### Crystals of space group Amm2: effective electron mass and minimum direct gap

This table gathers calculated effective electron mass and minimum direct gap for 10 crystals of space group Amm2. The calculations were done in VASP with PBEsol. Note for the mean atomic mass: it comes from the formula alone, not from the calculations.

```
crystal        electron mass (mₑ)  minimum direct gap (eV)  mean atomic mass (u)
Zn3HgSe2S2                  0.079                    0.711                  77.3
YGa3N4                      0.145                    1.431                  44.3
SnPbO3                      0.268                    2.238                  74.8
Al3InP4                     0.325                    1.377                  40.0
Na5LiS6                     0.334                    1.649                  26.2
BaSrZn2S2O2                 0.412                    2.365                  56.5
TaBiSb2O10                  0.481                    1.057                  56.7
Ta2NbTl3B2O12               0.666                    2.253                  64.1
Sr3CaHF7                    1.642                    4.955                  36.4
Mg2CrWO8                    3.200                    2.592                  34.4
```

The minimum direct gap and the effective electron mass mostly rise together here. The tendency does not hold everywhere. Compare SnPbO3 and TaBiSb2O10: the minimum direct gap is 2.238 eV for SnPbO3 and 1.057 eV for TaBiSb2O10, while the effective electron mass is 0.268 mₑ for SnPbO3 and 0.481 mₑ for TaBiSb2O10, so the effective electron mass of SnPbO3 is smaller. The minimum direct gap spans from 0.711 eV for Zn3HgSe2S2 to 4.955 eV for Sr3CaHF7.